Here you find calculated effective hole mass, minimum direct gap and effective electron mass for 11 crystals that contain sulfur. The method is r2SCAN+rVV10, and the program is VASP. The structures used here come from an earlier relaxation with r2SCAN+D3(BJ), which is another method.

\begin{tabular}{lrrrr}
\hline
crystal & structure & hole mass (mₑ) & minimum direct gap (eV) & electron mass (mₑ) \\
\hline
Pt3SnS8 & C2/m & 1.096 & 1.47 & 0.5 \\
GaIn3Se3S & P3m1 & 0.273 & 0.91 & 0.1 \\
WMo3Se2S6 & Pmm2 & 0.765 & 1.40 & 0.6 \\
WMo3S8 & Cm & 0.698 & 1.64 & 0.7 \\
Mo4Se7S & Cm & 0.875 & 1.47 & 0.6 \\
In8Se5S3 & Cm & 0.274 & 1.00 & 0.1 \\
Sn3Se5S & P31m & 1.071 & 1.30 & 0.3 \\
SI & Aea2 & 0.644 & 1.83 & 0.8 \\
Mo2Se3S & P-3m1 & 0.996 & 1.48 & 0.6 \\
Mo3TeSeS4 & Cm & 0.908 & 1.50 & 0.6 \\
In4Se3S & Pm & 0.243 & 0.88 & 0.1 \\
\hline
\end{tabular}

Crystals with a larger minimum direct gap tend to have a larger effective electron mass as well. The trend is not strict. For Pt3SnS8 the minimum direct gap is 1.47 eV, for WMo3Se2S6 it is 1.40 eV. So Pt3SnS8 has the larger minimum direct gap. But the effective electron mass of Pt3SnS8 (0.5 mₑ) is smaller than that of WMo3Se2S6 (0.6 mₑ). 3 crystals in the table contain indium. Their mean minimum direct gap is 0.93 eV. For the others, the mean is 1.51 eV. Of all crystals in the table, SI has the largest minimum direct gap (1.83 eV). In4Se3S has the smallest minimum direct gap (0.88 eV). Keep in mind that some of these crystals exist only on paper. Calculations like these cannot tell whether all of them can be made.